Each of the 13 crystals of space group P4/mmm that contain copper in this table has its heat capacity at 300 K, entropy at 298 K and basal-plane product of resistivity and mean free path given, calculated with PBEsol in VASP.

| crystal | isobaric heat capacity at 300 K (J/(K·mol of atoms)) | entropy at 298 K (J/(K·mol of atoms)) | basal-plane product of resistivity and mean free path (×10⁻¹⁶ Ω m²) |
|---|---|---|---|
| SrCuO2 | 22.26 | 24.6 | 13.55 |
| LiCu | 22.70 | 27.0 | 7.76 |
| Al2CuRu | 22.89 | 26.2 | 12.11 |
| Al3Cu2Ru | 23.11 | 27.5 | 13.19 |
| Al3Cu | 23.76 | 28.5 | 6.56 |
| AlCuPt2 | 23.99 | 33.8 | 23.79 |
| ZnNiCu2 | 24.14 | 30.7 | 9.53 |
| Ti2CuRu | 24.21 | 31.7 | 9.29 |
| NiCu | 24.36 | 29.3 | 5.89 |
| NiCu2Ag | 24.61 | 33.5 | 9.34 |
| CuPt | 24.91 | 36.7 | 5.93 |
| CuRh | 25.12 | 33.3 | 4.02 |
| CuIr | 25.28 | 36.7 | 4.03 |

Crystals with a higher heat capacity at 300 K mostly have a smaller basal-plane product of resistivity and mean free path. AlCuPt2 and LiCu go against this. AlCuPt2 has the higher heat capacity at 300 K, 23.99 J/(K·mol of atoms) to 22.70 J/(K·mol of atoms), while its basal-plane product of resistivity and mean free path of 23.79 ×10⁻¹⁶ Ω m² is larger than the 7.76 ×10⁻¹⁶ Ω m² of LiCu. The basal-plane product of resistivity and mean free path ranges from 4.02 ×10⁻¹⁶ Ω m² for CuRh up to 23.79 ×10⁻¹⁶ Ω m² for AlCuPt2. Mean basal-plane product of resistivity and mean free path: 13.91 ×10⁻¹⁶ Ω m² for the 4 crystals that contain aluminium, 7.70 ×10⁻¹⁶ Ω m² for all others.